The data cover 17 crystals of four elements. Their maximum zone-centre phonon frequency without LO shift and elastic constant C44 were computed in GPAW 26.7.0 at the PBEsol level.

| crystal | structure | max. phonon at Γ, no LO shift (cm⁻¹) | C44 (GPa) |
|---|---|---|---|
| MgZnHgS3 | P3m1 | 361.4 | 16.86 |
| SrZnCdAs2 | P3m1 | 192.0 | 16.48 |
| KSnPBr2 | P-6m2 | 339.5 | 10.16 |
| ScGeSe2I | I-4m2 | 273.0 | 9.53 |
| In4GeBi2Te | I-42m | 216.2 | 21.77 |
| KNa2PS4 | I-42m | 531.0 | 9.48 |
| BeCdSi2As4 | I-4 | 480.9 | 54.54 |
| CaLi4MgSi2 | R3m | 406.9 | 21.78 |
| Ca4SbAsO | I4mm | 387.3 | 33.44 |
| Zn2Cd2Te3Se | P3m1 | 215.5 | 14.36 |
| MgZn2BeTe4 | P3m1 | 460.5 | 15.62 |
| MgCdSeS | R3m | 337.8 | 38.07 |
| Zn3Cd3Se5S | P3m1 | 315.0 | 16.73 |
| NbAlCoRu | P4mm | 380.9 | 76.43 |
| MgZnHgTe3 | P3m1 | 265.6 | 12.33 |
| Zn2CdTe2Se | I-4m2 | 195.3 | 27.01 |
| MgPb2SeS2 | I4/mmm | 267.1 | 5.86 |

The largest value of the maximum zone-centre phonon frequency without LO shift is 531.0 cm⁻¹, for KNa2PS4. The smallest is 192.0 cm⁻¹, for SrZnCdAs2. The elastic constant C44 and the maximum zone-centre phonon frequency without LO shift show no clear relation in this table.

In4GeBi2Te and CaLi4MgSi2 agree closely in elastic constant C44, with 21.77 GPa and 21.78 GPa. They differ clearly in maximum zone-centre phonon frequency without LO shift, with 216.2 cm⁻¹ and 406.9 cm⁻¹. A mean maximum zone-centre phonon frequency without LO shift of 267.3 cm⁻¹ holds for the 6 crystals that contain selenium. The remaining crystals give a mean of 365.7 cm⁻¹.